# Table of maximum atomic spin moments for crystals that contain tin

For 8 crystals that contain tin, the maximum atomic spin moments were calculated with HSEsol, using the unnamed plane-wave code, and are given below. The geometries used here came from an earlier relaxation with PBEsol. No calculation was needed for the mean atomic mass, which followed from the formula.

| crystal | structure | mean atomic mass (u) | max. spin moment of an atom (μB) |
|---|---|---|---|
| CdCu2SnO4 | P-3m1 | 53 | 0.2 |
| CuSnO3 | R32 | 46 | 0.7 |
| CuSnF6 | P-1 | 37 | 0.8 |
| Sr2RuSnO6 | I4/m | 49 | 1.2 |
| MgCoSn2O4 | Cm | 48 | 2.4 |
| La2FeSnS6 | Fm-3m | 64 | 3.5 |
| MnCu2SnS4 | I-42m | 54 | 4.1 |
| BaMn2Sn2 | I4/mmm | 97 | 4.3 |

In most cases, a higher mean atomic mass went with a larger maximum atomic spin moment. One counterexample was CdCu2SnO4, whose mean atomic mass of 53 u was higher than that of CuSnF6, at 37 u. Its maximum atomic spin moment, 0.2 μB, was nevertheless smaller than the 0.8 μB found for CuSnF6.